**Effective electron masses for crystals that contain gallium**

Using LDA as implemented in GPAW, the effective electron masses were calculated for 13 crystals that contain gallium. The results are shown below. These calculations start from structures that had already been relaxed with PBEsol. The mean atomic mass in the table is simply derived from the formula of each crystal.

```json
[
  {"crystal": "AlGaB2N4 (Amm2)", "mean atomic mass (u)": 21.79, "electron mass (mₑ)": 0.48},
  {"crystal": "ScGa2InO6 (R3)", "mean atomic mass (u)": 39.52, "electron mass (mₑ)": 0.30},
  {"crystal": "YAl4Ga3N8 (Pm)", "mean atomic mass (u)": 32.38, "electron mass (mₑ)": 0.26},
  {"crystal": "GaBP2 (P-4m2)", "mean atomic mass (u)": 35.62, "electron mass (mₑ)": 0.25},
  {"crystal": "YAlGa2N4 (P-42m)", "mean atomic mass (u)": 38.92, "electron mass (mₑ)": 0.22},
  {"crystal": "Al2Ga3InN6 (P31m)", "mean atomic mass (u)": 38.50, "electron mass (mₑ)": 0.21},
  {"crystal": "GaN (wurtzite)", "mean atomic mass (u)": 41.87, "electron mass (mₑ)": 0.18},
  {"crystal": "AlGa2In3P6 (C222)", "mean atomic mass (u)": 58.06, "electron mass (mₑ)": 0.10},
  {"crystal": "Al4GaInAs6 (P3m1)", "mean atomic mass (u)": 61.83, "electron mass (mₑ)": 0.08},
  {"crystal": "AlGa2As2P (Imm2)", "mean atomic mass (u)": 57.87, "electron mass (mₑ)": 0.08},
  {"crystal": "GaInP2 (Pmn2_1)", "mean atomic mass (u)": 61.62, "electron mass (mₑ)": 0.07},
  {"crystal": "Ga3As2P (Pmm2)", "mean atomic mass (u)": 65.00, "electron mass (mₑ)": 0.05},
  {"crystal": "Ga3AlAs4 (P3m1)", "mean atomic mass (u)": 66.98, "electron mass (mₑ)": 0.04}
]
```

The effective electron mass ranges from 0.04 mₑ for Ga3AlAs4 up to 0.48 mₑ for AlGaB2N4. On the whole, the effective electron mass decreases as the mean atomic mass increases. Check ScGa2InO6 and GaBP2 for yourself. ScGa2InO6 has the higher mean atomic mass (39.52 u, against 35.62 u for GaBP2), yet its effective electron mass (0.30 mₑ) is larger than that of GaBP2 (0.25 mₑ). A mean effective electron mass of 0.06 mₑ is found for the 4 crystals that contain arsenic, and one of 0.23 mₑ for the rest.